# Calculated density and volume per atom, crystals of three elements

We calculate density and volume per atom for 9 crystals of three elements with PBEsol, running VASP, and list the results below. We take the mean atomic mass from the formula, not from the calculations.

```
crystal	density (g/cm³)	volume per atom (Å³)	mean atomic mass (u)
NaCaF3 (cubic perovskite)	2.38	16.79	24.0
LiPdF3 (P6_3/mmc)	4.11	13.77	34.1
LaYF6 (P4/mmm)	6.36	11.16	42.7
LiAuO4 (P4/mmm)	7.64	9.70	44.7
MgAs2C (P-4m2)	4.20	18.39	46.5
CdP2C (P-4m2)	4.67	16.57	46.6
SmScO3 (Pnma)	6.46	12.50	48.7
BaBiO3 (cubic perovskite)	7.88	16.61	78.9
Au2SnO3 (P3m1)	11.51	13.48	93.4
```

For the density, Au2SnO3 leads the table with 11.51 g/cm³, and NaCaF3 comes last with 2.38 g/cm³. The table shows the mean atomic mass mostly following the density: higher density, higher mean atomic mass. Not every pair follows the pattern. For LaYF6 and MgAs2C, the densities are 6.36 g/cm³ and 4.20 g/cm³, so LaYF6 has the higher density, yet the mean atomic masses are 42.7 u and 46.5 u, and the mean atomic mass of LaYF6 is the lower one. MgAs2C has heavier atoms than LaYF6 and still comes out less dense. Its atoms take up 18.39 Å³ each, against 11.16 Å³ in LaYF6. Since density is mean atomic mass over volume per atom, the extra room decides the comparison.